Calculated values of substitution energy and maximum atomic spin moment for 11 point defects in crystals that contain aluminium follow. Method: PBEsol, program: SIESTA 5.4.2.

| crystal | crystal structure | defect | substitution energy (eV) | max. spin moment of an atom (μB) |
|---|---|---|---|---|
| AlCoAg | P3m1 | Pb-doped, cell of 27 atoms | 0.7 | 1.1 |
| AlCoCu | half-Heusler | Ag-doped, cell of 24 atoms | 0.9 | 0.7 |
| AlInO3 | R3c | W-doped, cell of 40 atoms | 2.2 | 2.0 |
| Al2GaInO6 | R3 | Zn-doped, cell of 40 atoms | 2.7 | 0.1 |
| AlBN2 | P3m1 | Fe-doped, −1.6% biaxial strain in the (0001) plane, cell of 36 atoms | 3.7 | 3.4 |
| Al2Fe3Si3 | P-1 | Bi-doped, cell of 32 atoms | 4.6 | 0.4 |
| ScAlGa2N4 | P-42m | Cd-doped, cell of 32 atoms | 5.1 | 0.1 |
| AlPO4 | I-4 | Ge-doped, cell of 30 atoms | 5.7 | 0.3 |
| Al2O3 | R3m | P-doped, cell of 35 atoms | 8.8 | 0.5 |
| LaAlO3 | R-3c | W-doped, cell of 40 atoms | 9.7 | 2.3 |
| K2NaAlF6 | Fm-3m | Hg-doped, cell of 40 atoms | 10.7 | 0.3 |

No clear relation between substitution energy and maximum atomic spin moment appears in this table. Hg-doped K2NaAlF6 has the highest substitution energy in the table, 10.7 eV, and Pb-doped AlCoAg the lowest, 0.7 eV. The defects carry no charge. Each energy assumes atoms are exchanged with the pure elements.